Crystals that contain indium compared by density, longitudinal speed of sound and volume per atom

This entry collects the density, longitudinal speed of sound and volume per atom of 13 crystals that contain indium. All values come from MACE-MPA-0+D3(BJ) calculations run in MACE. Not all of the crystals listed here are necessarily accessible in practice, since calculations of this kind do not settle that question, and some exist only on paper.

```
crystal             density (g/cm³)  longitudinal speed of sound (km/s)  volume per atom (Å³)
InSb (zinc blende)             5.65                               3.454                34.751
Li4GaIn3Se8 (R3m)              4.47                               3.524                24.916
Ga2In2Sb3As (R3m)              5.56                               3.790                30.220
In5SbAs2P2 (Imm2)              5.28                               4.052                28.559
In8SiGeO16 (P-1)               6.09                               4.635                13.377
ScInCu2O4 (C2/m)               5.43                               5.718                13.412
YInO3 (R32)                    5.99                               6.111                13.953
AlInCu2O4 (C2/m)               5.75                               6.115                12.024
ScIn3O6 (R3)                   6.35                               6.291                12.699
Y2AlIn2N5 (R-3m)               6.72                               6.535                12.462
Y2InN3 (C2/m)                  6.71                               6.582                13.808
YAl2Ga4InN8 (Cm)               5.48                               6.824                12.294
YSc2InO6 (R3)                  5.06                               7.067                12.788
```

As a rule, though with exceptions, a crystal whose volume per atom is larger has a lower longitudinal speed of sound. Not every pair follows it, however. For YSc2InO6 the volume per atom is 12.788 Å³ and for AlInCu2O4 it is 12.024 Å³, so YSc2InO6 has the larger volume per atom, but its longitudinal speed of sound of 7.067 km/s is higher than the 6.115 km/s found for AlInCu2O4. YInO3 is also an exception when set beside In8SiGeO16, because its volume per atom of 13.953 Å³ is larger than the 13.377 Å³ of In8SiGeO16 while its longitudinal speed of sound of 6.111 km/s is higher than the 4.635 km/s of In8SiGeO16. The 3 crystals that contain antimony have a mean longitudinal speed of sound of 3.765 km/s, while the remaining ones average 5.940 km/s. The longitudinal speed of sound ranges from 3.454 km/s for InSb to 7.067 km/s for YSc2InO6.